The table lists the minimum direct gap, ionisation energy and electron affinity of 8 films with (001) faces that contain sulfur, all calculated with PBE in SIESTA 5.4.2. All calculations start from structures previously relaxed with PBEsol.

```
crystal,crystal structure,film,minimum direct gap (eV),ionisation energy (eV),electron affinity (eV)
Na2CdSnS4(001),I-42m,13.1 Å,0.735,6.07,5.34
SnSO(001),P2_13,11.5 Å,1.036,6.13,5.12
Zn3W3S4O8(001),–,"7 Å, S at the surface",1.912,6.78,4.89
BaZrS3(001),Pnma,13.9 Å,0.937,5.60,4.66
ZrS2(001),P2_1/c,12.4 Å,1.139,5.31,4.31
KNa2SbS4(001),I-42m,3.9 Å,2.535,5.96,3.50
Na4SnS4(001),P-42_1c,6.9 Å,2.220,5.65,3.43
La2SO6(001),C2/c,4.0 Å,4.784,5.13,0.35
```

- Crystals with a larger minimum direct gap mostly have a smaller electron affinity.
- An exception is SnSO(001) against BaZrS3(001): SnSO(001) has the larger minimum direct gap of the two (1.036 eV against 0.937 eV), yet its electron affinity of 5.12 eV is larger than that of BaZrS3(001) (4.66 eV).
- Among these crystals, La2SO6(001) has the largest minimum direct gap, at 4.784 eV, while Na2CdSnS4(001) has the smallest, at 0.735 eV.